The table below lists the lattice parameter a, elastic constant C12, elastic constant C44 and shear modulus of 12 crystals of space group R3m. I calculated all values with PET-MAD-S 1.6+D3(BJ) in UPET 0.3.1.

```
crystal,a (Å),C12 (GPa),C44 (GPa),shear modulus (GPa)
In5As2P3,4.207,45,23.8,27
AlGa3Sb3As,4.233,36,29.2,33
CdHg4Te5,4.615,34,8.0,9
ZrSiC2,3.311,76,26.6,60
AlGa4As5,3.990,39,35.9,41
MoTeSe,3.432,28,16.8,33
Y2Sc3Al2N7,3.162,123,152.4,143
AlGa4P5,3.838,48,43.4,50
TiSi4C5,3.110,109,94.6,137
AlGa4Sb5,4.321,33,24.8,28
Mo2TeSe2S,3.323,26,8.9,27
InSbTeSe2,4.081,35,12.9,17
```

- In most cases, the crystal with the higher shear modulus also has the higher elastic constant C44.
- The tendency does not hold for ZrSiC2 and AlGa4As5: although the shear modulus of ZrSiC2 (60 GPa) is higher than that of AlGa4As5 (41 GPa), the elastic constant C44 of ZrSiC2 (26.6 GPa) is lower than that of AlGa4As5 (35.9 GPa).
- The 4 crystals that contain tellurium have a mean elastic constant C44 of 11.7 GPa. For the others the mean is 53.8 GPa.
- In the series AlGa4P5 43.4 GPa, AlGa4As5 35.9 GPa, AlGa4Sb5 24.8 GPa, one element moves down its group and the elastic constant C44 decreases every time.

These results say nothing about whether each crystal can be made. A few exist only on paper.